The values in this table come from HSE06 calculations in VASP 6.6.1 and cover the band gaps of 15 crystals that contain bismuth. A relaxation with PBE+D3(BJ) precedes these calculations and supplies the crystal structures. We take the mean atomic mass from the formula, not from the calculations.

| crystal | mean atomic mass (u) | band gap (eV) |
|---|---|---|
| BiSe (wurtzite) | 144.0 | 0.000 |
| Bi2Te2S (R-3m) | 141.0 | 0.436 |
| GaBi2SbTe6 (Cm) | 137.5 | 0.516 |
| Bi3SbTe3Se3 (Pm) | 136.8 | 0.374 |
| Bi4TeSe5 (C2/m) | 135.8 | 0.681 |
| Bi4TeSe3S2 (Cm) | 126.5 | 0.666 |
| ScBiSb2Te6 (Pm) | 126.3 | 0.783 |
| Bi2Sb2Te2Se3S (Pm) | 118.6 | 0.870 |
| Bi2Sb2Te3S3 (Cm) | 114.0 | 0.346 |
| Bi4TeS5 (C2/m) | 112.4 | 1.185 |
| BiSbS2I2 (Pmn2_1) | 108.1 | 2.303 |
| Be2BiI (P3m1) | 88.5 | 0.290 |
| TiHgBi2O6 (P4mm) | 76.2 | 2.974 |
| NaBiO2 (P4mm) | 66.0 | 2.040 |
| LiBiO2 (P4mm) | 62.0 | 2.208 |

In general, the mean atomic mass falls as the band gap rises, although not in every case. Counter to this tendency, the mean atomic mass of Bi4TeSe5 (135.8 u) is higher than that of Be2BiI (88.5 u), even though the band gap of Bi4TeSe5 is larger (0.681 eV vs 0.290 eV). TiHgBi2O6 has the largest band gap in the table, at 2.974 eV, and BiSe the smallest, at 0.000 eV. Among the 3 crystals that contain oxygen, the mean band gap is 2.407 eV, against 0.704 eV for all other entries.